The density and volume per atom reported here for 17 crystals of space group P4/mmm are calculated values. I obtained them with PBE, as implemented in VASP, and list them in the table. The mean atomic mass follows from the formula and does not depend on the calculations.

```
crystal   density (g/cm³)  volume per atom (Å³)  mean atomic mass (u)
BaY                   4.3                 43.21                113.12
Si2BiTe2              4.1                 42.16                104.07
Zr3Cd2                5.1                 32.76                 99.70
Cd2Te                 6.4                 30.49                117.47
Li3Sc                 1.3                 21.38                 16.44
InBiO                 8.8                 21.37                113.27
LiSe3                 4.7                 21.33                 60.96
Sc3Ge                 4.2                 20.62                 51.87
BiS7                  4.4                 20.24                 54.17
YBe                   4.1                 19.94                 48.96
Li3ZrO                2.3                 18.28                 25.61
HfTi2S4               5.3                 17.99                 57.49
Mg2O                  2.5                 14.09                 21.54
Al2O                  2.8                 13.72                 23.32
Li2O                  1.4                 12.11                  9.96
FeCo5                 8.8                 11.07                 58.42
SiB4C                 2.5                  9.09                 13.89
```

As a rule, though not without exception, a crystal with a higher density also has a higher mean atomic mass here. The trend breaks down for HfTi2S4 relative to BaY. Its density is higher, at 5.3 g/cm³ against 4.3 g/cm³, but its mean atomic mass is lower, at 57.49 u against 113.12 u. Although its atoms are heavier, BaY is the less dense of the two. The reason is that they take up more room, with a volume per atom of 43.21 Å³ against 17.99 Å³ for HfTi2S4. I also find the opposite behaviour for BiS7 and Si2BiTe2, where the higher density belongs to BiS7 (4.4 g/cm³, compared with 4.1 g/cm³ for Si2BiTe2) but the mean atomic mass of BiS7, 54.17 u, is lower than the 104.07 u obtained for Si2BiTe2. Despite its heavier atoms, Si2BiTe2 has the lower density, because its atoms take up more room than those of BiS7 (42.16 Å³ against 20.24 Å³ per atom). The mean density is 2.4 g/cm³ among the 4 crystals that contain lithium and 4.9 g/cm³ among those that do not.